The table below lists band gaps for 9 crystals of space group Cm that contain oxygen, calculated with TPSS in Quantum ESPRESSO. These calculations start from structures relaxed earlier with r2SCAN. The mean atomic mass needs no calculation, since it follows from the formula of each crystal. The calculations do not establish that each of these crystals can be made. Some of them are, for now, only on paper.

| crystal | mean atomic mass (u) | band gap (eV) |
|---|---|---|
| ZnSiO3 | 28 | 1.115 |
| TaNbW2S5O3 | 71 | 0.000 |
| MgSiO3 | 20 | 1.864 |
| LaYSc2O6 | 41 | 3.413 |
| Ta2O5 | 63 | 3.282 |
| MgZnO2 | 30 | 2.119 |
| Zr3Hf3N4O6 | 60 | 2.959 |
| K2TaNbO6 | 45 | 2.333 |
| BaSrTi2O6 | 42 | 2.281 |

Sorting by band gap does not bring the mean atomic masses into any recognisable order. LaYSc2O6 has the largest band gap here, at 3.413 eV, and TaNbW2S5O3 the smallest, at 0.000 eV.